### Computed band gap on the k-point mesh and maximum atomic spin moment of selected crystals that contain vanadium

The table lists the band gap on the k-point mesh and maximum atomic spin moment of 12 crystals that contain vanadium, calculated with PBE+U in VASP. Zero stands for any gap under 0.1 eV. Calculations of this kind do not show whether all of these crystals can be made, and some of them exist only on paper.

```
crystal,gap on the k-point mesh (eV),max. spin moment of an atom (μB)
Ba2VNiO6 (Fm-3m),0.00,1.75
NaVCuO4 (P4_322),0.00,0.56
V3Tl2NiO8 (R-3m),0.00,1.88
V2Cr2O3F9 (C2),0.76,2.90
Ba2VTeO6 (R-3m),0.85,2.64
V2CrTlO8 (P2_1/m),1.41,1.20
Rb2V5O13 (I4mm),1.59,0.98
ScVBi2O6 (C2/c),1.63,1.88
RbVAlO4 (Cm),1.76,0.95
Sr3YVO6 (C2/c),1.83,1.82
Li5VO4 (Pmn2_1),2.28,1.84
SrV3O7 (Pmmn),2.45,1.07
```

No consistent tendency linking the band gap on the k-point mesh to the maximum atomic spin moment is observed in the table.